The table below lists the band gap and shear modulus of 16 crystals that contain tellurium, as calculated with PBEsol in the unnamed code.

| crystal | band gap (eV) | shear modulus (GPa) |
|---|---|---|
| Pb4Te2SeS (P2/m) | 0.38 | 29 |
| Zn5Hg2Te6S (R3m) | 0.00 | 20 |
| Al4GeSb2Te (I-42m) | 0.93 | 29 |
| TaCu3Te4 (P-43m) | 1.05 | 24 |
| MgCdTe2 (P-3m1) | 0.00 | 14 |
| Hg4Te3S (P-43m) | 0.00 | 12 |
| Al3GaGeSb2Te (Cm) | 0.63 | 29 |
| Zn2TeSe (P2) | 0.43 | 30 |
| CuGeAsTe (R3m) | 0.00 | 19 |
| BaMo3Te3 (P6_3/m) | 0.00 | 32 |
| ZnCd4Te4Se (I-4m2) | 0.59 | 16 |
| Th2AsPTe2 (P-4m2) | 0.00 | 40 |
| CuAgHgSiTe4 (I-4) | 0.00 | 18 |
| Zn4TeSe2S (Cm) | 0.78 | 28 |
| Mg2Zn2TeSe3 (R3m) | 0.44 | 19 |
| Mg4TeS3 (Pm) | 1.98 | 15 |

The 3 crystals that contain mercury had a mean band gap of 0.00 eV, compared with 0.55 eV for the others. No clear relation between the shear modulus and the band gap was apparent in this table.